The following table holds the band gap, density and volume per atom of 14 crystals that contain oxygen. All values come from calculations with PW91 in SIESTA.

```
crystal    structure  band gap (eV)  density (g/cm³)  volume per atom (Å³)
HfO2        P4_2/nmc           4.63             10.3                 11.30
BaSrHf2O6       Imm2           3.79              7.8                 14.46
TaVO4           Cmmm           0.00              7.3                 11.23
LiTaO3          R-3c           3.12              7.2                 10.90
Sr2HfTiO6       I4/m           2.64              6.3                 13.10
Hf2TiVO8          Cm           0.57              6.0                 13.45
LaOF          P4/nmm           4.34              5.9                 16.24
CrInAsO6        P312           0.00              5.8                 10.76
Sc2AlBiO6        R32           1.60              5.6                 12.53
MgZn3O4         Amm2           1.42              4.6                 12.86
Ca2LiGaO4     P4/mmm           0.00              3.7                 12.38
HfGeO4         P-6m2           4.24              3.3                 26.04
CaCO3           R-3c           4.98              2.6                 12.59
SiO2          P3_121           5.76              2.6                 12.79
```

We find no clear connection between the band gap and the density here.